# Computed values for crystals that contain nitrogen: effective hole mass, density and mean nearest-neighbour distance

Calculations with PBE in VASP 6.6.1 give the effective hole mass, density and mean nearest-neighbour distance for each of the 11 crystals that contain nitrogen in the table.

| crystal | structure | hole mass (mₑ) | density (g/cm³) | mean nearest-neighbour distance (Å) |
|---|---|---|---|---|
| Y2AlGaN4 | Pmm2 | 0.5 | 4.9 | 2.04 |
| ScIn2N3 | P-3m1 | 0.4 | 7.0 | 2.31 |
| Y2Sc3In2N7 | Imm2 | 0.5 | 5.9 | 2.30 |
| Sc3GaN4 | R-3m | 0.7 | 4.9 | 2.22 |
| Al5InN6 | C2/m | 1.1 | 5.0 | 2.02 |
| Al2Ga3BN6 | P3m1 | 0.6 | 4.7 | 1.84 |
| Al10GaBN12 | P1 | 0.7 | 3.5 | 1.83 |
| Y2AlBN4 | Cm | 1.9 | 4.2 | 1.78 |
| YSc2AlN4 | Cccm | 0.3 | 4.6 | 2.21 |
| ZrSiGeN4 | Pm | 1.6 | 4.4 | 1.82 |
| ZrSi2GeN4O2 | P1 | 3.0 | 3.6 | 1.73 |

As a tendency, a higher density goes with a larger mean nearest-neighbour distance. A few crystals may depart from it. The trend does not hold for Al5InN6 and YSc2AlN4. Although Al5InN6 has the higher density, 5.0 g/cm³ compared with 4.6 g/cm³, its mean nearest-neighbour distance of 2.02 Å is smaller than that of YSc2AlN4, 2.21 Å.

The comparison of Y2AlBN4 with Al10GaBN12 shows the same kind of departure. Although Y2AlBN4 has a higher density than Al10GaBN12 (4.2 g/cm³ versus 3.5 g/cm³), its mean nearest-neighbour distance is smaller, 1.78 Å as opposed to 1.83 Å. Of the crystals in the table, ScIn2N3 has the highest density (7.0 g/cm³) and Al10GaBN12 has the lowest density (3.5 g/cm³).